Here we collect calculated lattice parameter c, lattice parameter b and mean nearest-neighbour distance for 7 crystals of space group Pm that contain phosphorus. The calculations used PW91 and were run in GPAW. The mean atomic mass is included for reference. It is fixed by the formula, not computed.

```
crystal       mean atomic mass (u)   c (Å)   b (Å)  mean nearest-neighbour distance (Å)
Al4Sb2AsP                    57.17   8.385  4.1796                                 2.49
Ga5InAs3P3                   65.09   9.900  4.0427                                 2.43
Ga5InSbAs2P3                 69.00  10.010  4.0950                                 2.45
Ga5InSb2AsP3                 72.90  10.142  4.1451                                 2.47
Ga6Sb3AsP2                   76.71  10.238  4.1824                                 2.51
Ga5InSb3P3                   76.80  10.257  4.1992                                 2.49
Ga4Sb2AsP                    78.54   7.234  4.1797                                 2.50
```

Looking at the lattice parameter b column, the largest value is 4.1992 Å for Ga5InSb3P3 and the smallest is 4.0427 Å for Ga5InAs3P3. Crystals with a larger mean nearest-neighbour distance mostly have a larger lattice parameter b as well, though this is a tendency and not a strict rule.

Ga4Sb2AsP and Ga5InSb3P3 go against this trend. Ga4Sb2AsP has the larger mean nearest-neighbour distance of the two (2.50 Å against 2.49 Å), yet its lattice parameter b (4.1797 Å) is smaller than that of Ga5InSb3P3 (4.1992 Å). The 4 crystals that contain indium have a mean lattice parameter b of 4.1205 Å, compared with 4.1806 Å for the others.